The table below lists Debye temperature, formation energy and mean nearest-neighbour distance for 16 crystals that contain tantalum, all calculated with PET-OMat-S in UPET.

| crystal | structure | elastic Debye temperature (K) | formation energy (eV/atom) | mean nearest-neighbour distance (Å) |
|---|---|---|---|---|
| Ta3VSi4 | Pmmm | 333 | −0.22 | 2.57 |
| TaCoRhRu | Pmmm | 425 | −0.32 | 2.68 |
| Ta3Nb3W2 | Pmmm | 197 | −0.01 | 2.83 |
| Ta2NbSi6 | C222 | 546 | −0.49 | 2.59 |
| Ta2CrWN2 | P4mm | 483 | −0.75 | 2.15 |
| TaNbW2Si5 | Cm | 459 | −0.26 | 2.58 |
| TaNb3Si8 | C222 | 589 | −0.53 | 2.57 |
| TaNbWC3 | P3m1 | 542 | −0.31 | 2.21 |
| TaNb3Sb2As2 | Pmm2 | 344 | −0.32 | 2.70 |
| TaRuCN | P3m1 | 307 | −0.09 | 2.12 |
| Ta3Mo5 | Im-3m | 322 | −0.15 | 2.78 |
| Zr2HfTaNb2N6 | P3m1 | 485 | −1.38 | 2.23 |
| TiTaAg2 | P4/mmm | 257 | 0.22 | 2.85 |
| TaNbS8 | P422 | 409 | −0.55 | 2.25 |
| TaNbP2 | Cm | 470 | −0.96 | 2.54 |
| Ta2WMoP4 | Pm | 392 | −0.62 | 2.49 |

Of all entries, TiTaAg2 shows the highest formation energy, 0.22 eV/atom, and Zr2HfTaNb2N6 the lowest, −1.38 eV/atom. By and large, the Debye temperature is lower for crystals whose formation energy is higher. Compare TaNbWC3 with Ta2WMoP4: TaNbWC3 has the higher formation energy, −0.31 eV/atom against −0.62 eV/atom, while its Debye temperature of 542 K is higher than the 392 K of Ta2WMoP4. There is also a mismatch between Ta2NbSi6 and TaNbP2. With −0.49 eV/atom, Ta2NbSi6 has a higher formation energy than TaNbP2 at −0.96 eV/atom, and still the Debye temperature of Ta2NbSi6, 546 K, is higher than the 470 K found for TaNbP2.